The Grüneisen parameter and effective hole mass given here for 14 crystals of three elements were obtained by calculation, with PBEsol as the method and VASP 6.6.1 as the code.

\begin{tabular}{lrr}
\hline
crystal & Grüneisen parameter at 300 K & hole mass (mₑ) \\
\hline
Cd4TeSe3 (P-43m) & 0.49 & 0.12 \\
Cd4Te3S (P-43m) & 0.54 & 0.14 \\
AgGaS2 (I-42d) & 0.67 & 0.35 \\
KSnP (P6\_3mc) & 1.08 & 0.38 \\
In2CdS4 (I-4) & 0.50 & 0.40 \\
Al3As2N (Cmc2\_1) & 0.58 & 0.49 \\
Al2InN3 (I-4m2) & 0.79 & 0.50 \\
HfPdSn (half-Heusler) & 1.65 & 0.51 \\
PbSb2O6 (P-31m) & 0.84 & 0.67 \\
BaSr3O4 (Pm-3m) & 1.77 & 0.84 \\
Ba3SrCl8 (Pm-3m) & 1.78 & 1.11 \\
Ba2PI (R-3m) & 1.41 & 1.23 \\
HfSnO4 (I4\_1md) & 0.66 & 1.73 \\
CaCdF4 (P4/mmm) & 1.90 & 1.96 \\
\hline
\end{tabular}

In general, a larger Grüneisen parameter goes along with a larger effective hole mass in these crystals, with some exceptions. A counterexample appears with HfPdSn and HfSnO4: with 1.65 against 0.66, HfPdSn has the larger Grüneisen parameter, and still its effective hole mass is smaller, at 0.51 mₑ compared with 1.73 mₑ.

If the crystals that contain barium are taken separately, their 3 values of Grüneisen parameter average 1.65, whereas the others average 0.88. The crystals AgGaS2 and HfSnO4 have nearly the same Grüneisen parameter (0.67 and 0.66) but clearly different values of effective hole mass, 0.35 mₑ and 1.73 mₑ respectively. Of the crystals in the table, CaCdF4 has the largest Grüneisen parameter, at 1.90, and Cd4TeSe3 the smallest Grüneisen parameter, at 0.49.